The data set covers 8 crystals that contain tellurium. Their shear modulus, elastic constant C33, band gap and elastic constant C11 are computed values, from vdW-DF-cx calculations run in SIESTA 5.4.2.

```
crystal,structure,shear modulus (GPa),C33 (GPa),band gap (eV),C11 (GPa)
Al3CuP2Te2,P-4m2,30.59,91,0.630,119
CaZnTe2,R-3m,21.17,86,0.516,79
ZnCdTe2,P3m1,15.02,85,0.796,66
GeTe,R3m,37.85,75,0.567,109
KNaAl2Te4,I422,14.89,72,1.497,37
Sb2Te3,R-3m,27.46,64,0.000,86
PtTe2,CdI2 type,32.59,59,0.000,154
HfTe2,CdI2 type,25.09,49,0.000,89
```

Of the crystals listed, KNaAl2Te4 has the lowest shear modulus (14.89 GPa) and GeTe the highest (37.85 GPa). Sorting the table by shear modulus shows that the elastic constant C11 is mostly higher where the shear modulus is higher, though not in every case. One counter-example is GeTe, whose shear modulus of 37.85 GPa is higher than the 30.59 GPa of Al3CuP2Te2. Even so, its elastic constant C11 is lower, at 109 GPa compared with 119 GPa.